## Computed Young's modulus, elastic constant C33, Poisson's ratio and elastic constant C13 for a set of crystals that contain oxygen

The Young's modulus, elastic constant C33, Poisson's ratio and elastic constant C13 given below for 12 crystals that contain oxygen were obtained from PET-OMat-S calculations performed with UPET 0.3.1.

```
crystal            Young's modulus (GPa)  C33 (GPa)  Poisson's ratio  C13 (GPa)
CoCu4O5 (P3m1)                     54.62        215             0.43        108
FeSbO3 (R3m)                       60.67        118             0.37         22
MnZn2CdO4 (P3m1)                   87.26        173             0.37         85
LaTiSO2 (P4/mmm)                  123.24        213             0.35         51
La2AlRuO6 (R-3)                   170.16        252             0.34        131
YClO (P4/nmm)                      79.03         66             0.32         58
PrVSO2 (P4/mmm)                   143.77        242             0.31         36
TiTaO4 (P-42_1m)                  236.15        357             0.31        142
CsYV2O6 (P4/mmm)                  203.18        367             0.29         94
VGaPb2O6 (P4/mmm)                 196.11        208             0.29        111
KAlC2O6 (R-3)                      93.36         59             0.24         33
Li2TaPO6 (R3)                     317.85        351             0.19        119
```

CoCu4O5 shows the highest Poisson's ratio of all entries, 0.43. At the other end of the range lies Li2TaPO6, with 0.19. In most cases, a crystal whose Poisson's ratio is higher has a Young's modulus that is lower. A comparison of TiTaO4 and KAlC2O6 runs against this tendency. TiTaO4 has the higher Poisson's ratio of the two (0.31 against 0.24), while its Young's modulus (236.15 GPa) is higher than that of KAlC2O6 (93.36 GPa). Another such case involves LaTiSO2 and YClO. Here LaTiSO2 has the higher Poisson's ratio (0.35 versus 0.32), whereas its Young's modulus (123.24 GPa) is higher than that of YClO (79.03 GPa).